**Calculated density and mean nearest-neighbour distance of crystals of three elements**

We calculated the density and mean nearest-neighbour distance of 11 crystals of three elements. The method was PET-OMAD-S. The calculations ran in UPET. The mean atomic mass was not calculated. It is taken from the formula.

| crystal | structure | density (g/cm³) | mean nearest-neighbour distance (Å) | mean atomic mass (u) |
|---|---|---|---|---|
| Hf2ZnRe | Heusler | 14.6 | 2.82 | 152 |
| Hf3MoN2 | Imm2 | 12.8 | 2.14 | 110 |
| LaRu4P12 | Im-3 | 5.9 | 2.35 | 54 |
| Ba3PbSe4 | Pm-3m | 5.8 | 3.23 | 117 |
| MgGeSb2 | P3m1 | 4.5 | 2.67 | 85 |
| Cs2BrCl | Heusler | 4.4 | 3.60 | 95 |
| Mg4As2O9 | P-3c1 | 4.3 | 1.90 | 26 |
| HfSiO4 | P2 | 4.0 | 1.71 | 45 |
| Mg3ZnF8 | Immm | 3.6 | 2.00 | 24 |
| BaMg2Si2 | I4/mmm | 3.5 | 2.77 | 48 |
| B3P2N | Cmc2_1 | 3.2 | 1.71 | 18 |

As a rule, a higher mean atomic mass goes with a larger mean nearest-neighbour distance in this table. Not every pair follows the trend. For Hf3MoN2, the mean atomic mass is 110 u and the mean nearest-neighbour distance is 2.14 Å. For BaMg2Si2, they are 48 u and 2.77 Å. So Hf3MoN2 has the higher mean atomic mass but the smaller mean nearest-neighbour distance. Hf2ZnRe and Cs2BrCl are another exception. Hf2ZnRe has the higher mean atomic mass, with 152 u against 95 u. Yet its mean nearest-neighbour distance of 2.82 Å is smaller than that of Cs2BrCl, which is 3.60 Å.